Using MACE-MPA-0+D3(BJ) in MACE 0.3.16, I worked out the mean nearest-neighbour distance and density for 7 crystals that contain arsenic, and these calculated values make up the table below. The column for mean atomic mass follows from the formula alone and did not need any calculation.

```
crystal   structure  mean nearest-neighbour distance (Å)  density (g/cm³)  mean atomic mass (u)
In2AsP        I-42d                                2.581              5.1                 83.88
In2AsP       Pmn2_1                                2.575              5.1                 83.88
As2TeS2      I4_1md                                2.399              4.3                 68.31
Al2InAs3       Imm2                                2.477              4.5                 65.59
Al3InAs4         Pm                                2.470              4.3                 61.93
As2S3           P-1                                2.282              3.4                 49.20
Mg2As2O7       C2/m                                1.770              3.9                 28.22
```

On the whole, crystals with a larger mean nearest-neighbour distance also have a higher density, although the pattern is not perfect. As2S3 and Mg2As2O7 are a case where the tendency fails, since As2S3 has the larger mean nearest-neighbour distance (2.282 Å compared with 1.770 Å) but a density that is lower (3.4 g/cm³ compared with 3.9 g/cm³). Looking at the mean nearest-neighbour distance, the two ends of the range are In2AsP (I-42d) at 2.581 Å and Mg2As2O7 at 1.770 Å.